Films with (100) faces: ionisation energy, band gap and mean nearest-neighbour distance

Below are ionisation energy, band gap and mean nearest-neighbour distance for 15 films with (100) faces. These are calculated values, obtained with PBE in GPAW 26.7.0.

```
crystal        crystal structure    film  ionisation energy (eV)  band gap (eV)  mean nearest-neighbour distance (Å)
TiO2(100)                 rutile  13.9 Å                   7.577            2.2                                 1.88
ZrHfO4(100)                 Cmmm   6.9 Å                   7.315            3.9                                 2.00
Al2GaP3(100)               I-4m2   3.9 Å                   5.922            2.2                                 2.31
Na5I2Cl3(100)               C2/m   6.1 Å                   5.730            3.2                                 2.69
Na4AgCl5(100)               Immm   8.0 Å                   5.630            2.5                                 2.68
Na3AsSe4(100)            P-42_1c  14.8 Å                   5.527            0.8                                 2.60
Al3AsP2(100)               I-4m2   5.9 Å                   5.494            0.4                                 2.38
Al2AsP(100)                P-4m2  13.9 Å                   5.438            0.9                                 2.41
ZnCd2Te3(100)              I-4m2   4.6 Å                   5.349            2.0                                 2.69
Ga2BAs3(100)                Imm2   3.8 Å                   5.194            1.4                                 2.17
Si2C(100)                   Imm2   6.4 Å                   5.179            0.3                                 1.92
NaBiS2(100)                 Fdd2  10.2 Å                   4.900            1.0                                 2.68
Ge5C(100)                   Imm2   3.8 Å                   4.778            0.7                                 2.09
CsNa2BO3(100)               Pmmn   8.8 Å                   3.972            1.7                                 1.91
NaZnSb(100)               P4/nmm   4.5 Å                   3.420            0.4                                 2.79
```

The ionisation energy and the band gap tend to increase together in this table. An exception: Al3AsP2(100) has a higher ionisation energy than CsNa2BO3(100) (5.494 eV against 3.972 eV), yet its band gap of 0.4 eV is smaller than the 1.7 eV of CsNa2BO3(100). For TiO2(100) the ionisation energy is 7.577 eV, the highest value here. For NaZnSb(100) it is 3.420 eV, the lowest value. The mean ionisation energy is 6.288 eV for crystals that contain oxygen, of which there are 3. For the rest it is 5.213 eV.